The 8 films with (0001) faces in the following table were each treated with PBEsol in Quantum ESPRESSO, and the table shows the calculated work function, surface energy and mean nearest-neighbour distance.

```
crystal       crystal structure    film  work function (eV)  surface energy (J/m²)  mean nearest-neighbour distance (Å)
TiNi3(0001)            P6_3/mmc  18.5 Å               5.095                  2.423                                 2.46
Mn3Sn(0001)            P6_3/mmc   6.4 Å               4.566                  1.918                                 2.53
Nb3Te4(0001)             P6_3/m   9.0 Å               4.434                  1.016                                 2.72
Au(0001)               P6_3/mmc  16.7 Å               5.377                  0.988                                 2.87
Ge(0001)                    hcp   7.5 Å               4.367                  0.649                                 2.91
Mg(0001)                    hcp   7.7 Å               3.890                  0.619                                 3.18
In(0001)               P6_3/mmc  13.6 Å               3.967                  0.457                                 3.29
Sb(0001)                   R-3m  18.4 Å               4.289                  0.280                                 2.92
```

If the crystals are compared in pairs, the one with the larger mean nearest-neighbour distance usually has the smaller work function. The trend does not hold everywhere. Compare Au(0001) and Mn3Sn(0001), with a mean nearest-neighbour distance of 2.87 Å and 2.53 Å respectively. Although Au(0001) has the larger mean nearest-neighbour distance, its work function of 5.377 eV is larger than the 4.566 eV found for Mn3Sn(0001).